Listed below are 7 crystals of space group P6_3/mmc that contain nitrogen together with their Young's modulus, Debye temperature and lattice parameter a. Each value comes from a calculation with PBE in VASP.

| crystal | Young's modulus (GPa) | elastic Debye temperature (K) | a (Å) |
|---|---|---|---|
| TaMoN2 | 582 | 670.62 | 2.911 |
| Hf2SN2 | 193 | 377.78 | 3.591 |
| ScN | 183 | 614.27 | 3.731 |
| Zr2SN2 | 186 | 489.82 | 3.628 |
| GaN | 202 | 536.08 | 3.323 |
| TiMoN2 | 504 | 820.78 | 2.864 |
| SrCuN | 104 | 349.37 | 3.714 |

At the upper end of the Young's modulus values is TaMoN2, with 582 GPa. At the lower end is SrCuN, with 104 GPa. The Young's modulus and the lattice parameter a mostly move in opposite directions. A crystal with a higher Young's modulus usually has a smaller lattice parameter a. Comparing TaMoN2 with TiMoN2 shows an exception. The Young's modulus of TaMoN2 is higher (582 GPa against 504 GPa), while its lattice parameter a is larger (2.911 Å against 2.864 Å).